**Results: electron affinity, minimum direct gap and ionisation energy of films that contain aluminium**

The values of electron affinity, minimum direct gap and ionisation energy shown here for 7 films that contain aluminium come from HSEsol calculations carried out in VASP. The crystal structures were relaxed beforehand with HSE06.

```
crystal          crystal structure    film  electron affinity (eV)  minimum direct gap (eV)  ionisation energy (eV)
Al2CuAgTe4(100)              I-42m  15.2 Å                    4.40                      1.3                   5.652
Al4Sb2AsP(010)                  Cm  10.4 Å                    4.38                      1.4                   5.599
InAlN2(010)                 Pna2_1  13.3 Å                    3.79                      2.5                   6.263
NbAlO4(010)               P2_12_12   7.4 Å                    3.69                      3.9                   7.546
Al4GaAsP4(010)                  Cm   3.9 Å                    3.57                      3.0                   6.390
ZnAlNO(100)                 Pca2_1   8.2 Å                    3.26                      3.1                   6.304
CaAl2O4(010)                P2_1/m   9.4 Å                    1.01                      5.4                   6.412
```

In this set, CaAl2O4(010) has the smallest electron affinity, at 1.01 eV, and Al2CuAgTe4(100) the largest electron affinity, at 4.40 eV. On the whole, crystals with a larger electron affinity have a smaller minimum direct gap, though the trend is not strict. This does not hold for NbAlO4(010) and Al4GaAsP4(010). The electron affinity of NbAlO4(010) is larger (3.69 eV against 3.57 eV), but its minimum direct gap of 3.9 eV is larger than the 3.0 eV of Al4GaAsP4(010). The 3 crystals that contain oxygen have a mean electron affinity of 2.65 eV, compared with 4.04 eV for the rest.